Volume per atom and effective electron mass of crystals that contain sulfur

We calculate the volume per atom and effective electron mass of 10 crystals that contain sulfur with r2SCAN+D4, using the unnamed code, and collect the results below.

| crystal | volume per atom (Å³) | electron mass (mₑ) |
|---|---|---|
| In4TeSe2S (Pm) | 30.793 | 0.143 |
| In4Se3S (Pm) | 29.046 | 0.137 |
| GaInSeS (P-6m2) | 25.564 | 0.181 |
| Zn4Cd4TeSe3S4 (Pm) | 24.356 | 0.138 |
| Ga2Se2S (Imm2) | 23.745 | 0.192 |
| Mg2InAgS4 (I-42m) | 23.344 | 0.241 |
| Mg5SeS4 (R3m) | 23.149 | 0.267 |
| Zn8TeSe3S4 (Pm) | 21.532 | 0.161 |
| SeC2S2N2 (Pnma) | 19.403 | 0.787 |
| AlAuS2 (P6_3/mmc) | 19.135 | 0.313 |

Crystals with a larger effective electron mass mostly have a smaller volume per atom. One exception is Ga2Se2S compared with Zn8TeSe3S4. Its effective electron mass is larger (0.192 mₑ against 0.161 mₑ), while its volume per atom is larger (23.745 Å³ against 21.532 Å³). The mean volume per atom is 27.187 Å³ over the 4 crystals that contain indium and 21.887 Å³ over the others.